For 6 crystals that contain palladium, the formation energy and mean nearest-neighbour distance were calculated with SevenNet-l3i5, using SevenNet, and are summarised in the table.

| crystal | structure | formation energy (eV/atom) | mean nearest-neighbour distance (Å) |
|---|---|---|---|
| NiPd3Pt2Si3 | Amm2 | −0.71 | 2.42 |
| PdPt2RuSi4 | Pm | −0.64 | 2.43 |
| PdRuSi2 | Pmc2_1 | −0.61 | 2.43 |
| PdPtGe2 | Pmn2_1 | −0.48 | 2.51 |
| In3Pd2 | P-3m1 | −0.48 | 2.78 |
| CoPd | P-3m1 | 0.03 | 2.52 |

On the whole, the mean nearest-neighbour distance is larger where the formation energy is higher, although the tendency is not strict. The tendency does not hold for CoPd compared with In3Pd2. With formation energy values of 0.03 eV/atom and −0.48 eV/atom, their mean nearest-neighbour distances are 2.52 Å and 2.78 Å, so the mean nearest-neighbour distance of CoPd is smaller. The highest formation energy in the table is found for CoPd (0.03 eV/atom), the lowest for NiPd3Pt2Si3 (−0.71 eV/atom).